# Calculated band gaps of crystals that contain silicon

For 10 crystals that contain silicon, the band gaps were calculated in PySCF 2.15.1 at the WC level and are listed in the table. Before these calculations, all structures had been relaxed with PBE. Only the mean atomic mass is not a calculated value. It is derived from the formula.

```
crystal            band gap (eV)  mean atomic mass (u)
SiSn (rock salt)           0.000                    73
SiGe2Sn (P-4m2)            0.000                    73
Ta2NbSi6 (C222)            0.000                    69
Si3Ge4Sn (P-43m)           0.220                    62
Ti3Co3SiGe2 (P-6)          0.000                    55
HfSiO4 (F-43m)             5.706                    45
GeSiC2 (P-4m2)             1.481                    31
SiGeO4 (F-43m)             4.026                    27
Si3GeC4 (P-43m)            1.591                    26
TiSiC2 (P3m1)              0.470                    25
```

- The mean band gap is 0.073 eV for the 3 crystals that contain tin and 1.896 eV for all others.
- The mean atomic mass and the band gap tend to move in opposite directions: where the mean atomic mass is higher, the band gap is usually smaller.
- HfSiO4 and TiSiC2 break the pattern. HfSiO4 has the higher mean atomic mass, 45 u to 25 u, but its band gap is larger, 5.706 eV to 0.470 eV.

Calculations with WC usually yield band gaps that are smaller than measured.